Maximum gap near the Fermi level and distance to the site's neighbours in point defects in crystals that contain oxygen

Using GPAW and PBE, I worked out the maximum gap near the Fermi level and distance to the site's neighbours of 12 point defects in crystals that contain oxygen. The results are gathered in the table.

| crystal | crystal structure | defect | max. gap near the Fermi level (eV) | mean distance to neighbours (Å) |
|---|---|---|---|---|
| CsRbCl2O6 | R3m | Br-doped, cell of 30 atoms | 4.590 | 1.703 |
| ZrO2 | Ccce | 12.5% Y, +1.5% biaxial strain in the (110) plane | 4.144 | 2.270 |
| HfO2 | rutile | 25% F | 3.273 | 2.315 |
| Ba2ZrHfO6 | P4/mmm | 8.33% Cl | 3.045 | 2.530 |
| TiO2 | Pnma | Sn-doped, cell of 24 atoms | 2.889 | 2.010 |
| NaNbO3 | R3c | Zr-doped, cell of 30 atoms | 2.837 | 2.025 |
| BaZrO3 | cubic perovskite | 25% Nb | 2.833 | 2.048 |
| GeO2 | P3_221 | 11.1% In | 2.707 | 2.049 |
| YNbSi2O8 | I-4 | Al-doped, cell of 24 atoms | 2.469 | 1.808 |
| Rb2PbO3 | Cmc2_1 | Sn-doped, cell of 36 atoms | 1.389 | 2.079 |
| MgZnO2 | P-4m2 | 25% In, +2% biaxial strain in the (001) plane | 1.133 | 2.124 |
| ZrSO | P4/nmm | Se-doped, cell of 24 atoms | 0.759 | 2.949 |

I looked for a link between the maximum gap near the Fermi level and the distance to the site's neighbours in these crystals and did not find a clear one. If I sort the table by distance to the site's neighbours, Se-doped ZrSO comes out on top at 2.949 Å and Br-doped CsRbCl2O6 at the bottom at 1.703 Å.